### Calculated formation energy, mean nearest-neighbour distance and net spin moment per atom of crystals that contain strontium

For 6 crystals that contain strontium, the table gives the formation energy, mean nearest-neighbour distance and net spin moment per atom as calculated with PBEsol in VASP 6.6.1.

| crystal | formation energy (eV/atom) | mean nearest-neighbour distance (Å) | net moment per atom (μB) |
|---|---|---|---|
| SrMnPb2 (P4/nmm) | -0.033 | 3.0167 | 0.000 |
| Sr2Fe4P3Br3 (Amm2) | -0.611 | 2.4350 | 0.819 |
| SrZrOsPbO6 (I-4) | -2.194 | 2.1273 | 0.199 |
| Sr2NbFeO6 (P4/mmm) | -2.641 | 2.0924 | 0.325 |
| SrRuO3 (Pnma) | -1.902 | 2.0737 | 0.376 |
| Sr2ScRuO6 (C2/m) | -2.597 | 2.0705 | 0.282 |

Of the crystals in the table, SrMnPb2 has the largest mean nearest-neighbour distance, 3.0167 Å, and Sr2ScRuO6 the smallest mean nearest-neighbour distance, 2.0705 Å. As a tendency, the mean nearest-neighbour distance is larger in those crystals whose formation energy is higher. The tendency does not hold for SrRuO3 and SrZrOsPbO6. Although SrRuO3 has a higher formation energy (-1.902 eV/atom, compared with -2.194 eV/atom), its mean nearest-neighbour distance is smaller: 2.0737 Å against 2.1273 Å.